### Maximum atomic spin moment and density of states near the Fermi level of films with (0001) faces, calculated values

Here are the maximum atomic spin moment and density of states near the Fermi level of 9 films with (0001) faces. None of these values is taken from experiment: each comes from my own LDA calculation in SIESTA. The geometries come from a prior relaxation with PBEsol.

```
crystal	crystal structure	film	max. spin moment of an atom (μB)	DOS within 0.2 eV of the Fermi level (states/eV per atom)
VGe2(0001)	P6_222	10.9 Å	1.22	0.8
CoRu(0001)	–	9 Å, Co at the surface	1.47	1.4
Co3Ir2(0001)	–	10 Å, Ir at the surface	1.51	1.3
NiPdPt(0001)	–	13 Å, Pd at the surface	0.89	1.7
Fe2Co3(0001)	–	10 Å, Fe at the surface	2.29	1.2
Mn3Sn(0001)	P6_3/mmc	4.2 Å	2.34	1.6
CoNi3(0001)	P6_3/mmc	8.0 Å	1.71	1.4
Fe2O3(0001)	R-3c	6.6 Å	3.44	0.8
Co(0001)	–	10 Å, Co at the surface	1.64	1.0
```

Among these crystals, the maximum atomic spin moment of Fe2O3(0001) is largest, at 3.44 μB, while that of NiPdPt(0001) is smallest, at 0.89 μB. No clear tendency links the maximum atomic spin moment to the density of states near the Fermi level among these crystals.